Volume per atom, elastic constant C12 and Young's modulus of crystals that contain sulfur

The 10 crystals that contain sulfur in this table are compared by volume per atom, elastic constant C12 and Young's modulus. The calculations used MACE-MPA-0 and were run in MACE.

| crystal | structure | volume per atom (Å³) | C12 (GPa) | Young's modulus (GPa) |
|---|---|---|---|---|
| TiS | I4_1md | 14.8 | 138.2 | 207.2 |
| BeS | wurtzite | 14.7 | 80.8 | 142.4 |
| AlAuS2 | R-3m | 19.9 | 44.2 | 82.5 |
| ZnS | zinc blende | 20.2 | 59.8 | 81.2 |
| GeSnS2 | R-3m | 22.6 | 39.6 | 68.4 |
| Zn2HgS3 | P6_3mc | 22.3 | 46.1 | 61.3 |
| ZnHg3S4 | P6_3mc | 25.1 | 43.4 | 46.5 |
| MgHgS2 | R3m | 25.1 | 43.0 | 45.5 |
| KLi2PS4 | I-42m | 21.9 | 23.9 | 39.3 |
| CsReS4 | I4_1/amd | 34.5 | 6.8 | 12.6 |

- No crystal in the table exceeds the volume per atom of CsReS4, which is 34.5 Å³, and none falls below that of BeS, which is 14.7 Å³.
- Sorted by Young's modulus, the crystals fall roughly into the reverse order by volume per atom. A higher Young's modulus usually comes with a smaller volume per atom.
- The tendency does not hold for GeSnS2 and KLi2PS4. The Young's modulus of GeSnS2, 68.4 GPa, is higher than that of KLi2PS4, 39.3 GPa, but its volume per atom, 22.6 Å³, is larger than the 21.9 Å³ of KLi2PS4.